### Results for crystals of two elements: minimum direct gaps

Using ABINIT with revPBE, we obtained the minimum direct gaps of 16 crystals of two elements, listed in the table below. Structures used here come from earlier relaxations with PBEsol. No calculation was needed for the mean atomic mass, which follows from the formula.

| crystal | structure | mean atomic mass (u) | minimum direct gap (eV) |
|---|---|---|---|
| SnO2 | rutile | 50.24 | 0.98 |
| SnO2 | P4_2/mnm | 50.24 | 1.06 |
| Si2Ge | P3m1 | 42.93 | 1.24 |
| SnO2 | Fd-3m | 50.24 | 1.67 |
| TiS2 | I-42d | 37.33 | 1.79 |
| TiO2 | fluorite | 26.62 | 1.93 |
| TiO2 | P4_2/mnm | 26.62 | 1.94 |
| TlBr | rock salt | 142.14 | 2.12 |
| TlCl | rock salt | 119.91 | 2.40 |
| TiO2 | I4_1/amd | 26.62 | 2.54 |
| SiC | R3m | 20.05 | 2.97 |
| TiO2 | Fd-3m | 26.62 | 3.41 |
| Si3N4 | Fd-3m | 20.04 | 3.51 |
| ZrO2 | fluorite | 41.07 | 3.93 |
| SiC | zinc blende | 20.05 | 4.58 |
| SiO2 | rutile | 20.03 | 5.44 |

In most pairs of crystals, the one with the higher mean atomic mass has the smaller minimum direct gap. Compare TlBr and Si2Ge: the mean atomic mass is 142.14 u for TlBr and 42.93 u for Si2Ge, while the minimum direct gap is 2.12 eV and 1.24 eV. Against the tendency, the minimum direct gap of TlBr is larger. The minimum direct gap is largest for SiO2 at 5.44 eV and smallest for SnO2 (rutile) at 0.98 eV.